Computed shear modulus, lattice parameter a and elastic constant C33 for a set of crystals of space group P-4m2 that contain arsenic

Listed here are 6 crystals of space group P-4m2 that contain arsenic together with their shear modulus, lattice parameter a and elastic constant C33, as calculated in UPET 0.3.1 at the PET-OMat-S+D3(BJ) level. Unlike the other columns, the mean atomic mass is fixed by the formula and was not calculated.

```
crystal     shear modulus (GPa)  a (Å)  mean atomic mass (u)  C33 (GPa)
AlGaIn2As4                 29.8  4.160                  78.3         87
AlInAs2                    30.8  4.159                  72.9         87
Ga3InAs4                   32.8  4.090                  78.0         94
Ga4Sb2AsP                  35.1  4.137                  78.5         91
Al4AsP3                    44.3  3.893                  34.5        123
ZrTiCo2As2                 93.0  4.002                  67.8        291
```

Where the elastic constant C33 is higher, the lattice parameter a is usually smaller, although the relation is not strict. The tendency does not hold for ZrTiCo2As2 and Al4AsP3. Although ZrTiCo2As2 has a higher elastic constant C33 (291 GPa, against 123 GPa for Al4AsP3), its lattice parameter a of 4.002 Å is larger than the 3.893 Å of Al4AsP3.